Table of formation energy, density and volume per atom for crystals of two elements

For 13 crystals of two elements, the formation energy, density and volume per atom were calculated with LAK using VASP, and the results are given below.

```
crystal	formation energy (eV/atom)	density (g/cm³)	volume per atom (Å³)
Si3Ge5 (Cm)	0.0472	4.1	22.6
NbAl (WC type)	-0.2620	5.6	17.7
Ta3Sb (Pm-3n)	-0.1293	14.5	19.0
ThRh (Cmcm)	-1.0287	11.4	24.5
Ge3C (P-4m2)	0.5764	5.3	17.9
TiO2 (P4_2/nmc)	-3.2655	4.4	10.1
NaO (P-62m)	-1.3274	2.7	12.0
Re3Si (Pm-3n)	0.2144	16.9	14.4
CaBr2 (fluorite)	-2.3679	3.6	30.7
GeTe (rock salt)	0.1141	5.8	28.5
Cu3Pt (Cu3Au type)	-0.1951	12.2	13.2
SbO2 (C2/c)	-1.6739	6.5	13.1
Ta3Cu2 (P-3m1)	0.4942	12.9	17.3
```

In this table, volume per atom and formation energy show no clear relation. For the 3 crystals that contain oxygen, the mean volume per atom comes to 11.7 Å³. The remaining crystals average 20.6 Å³.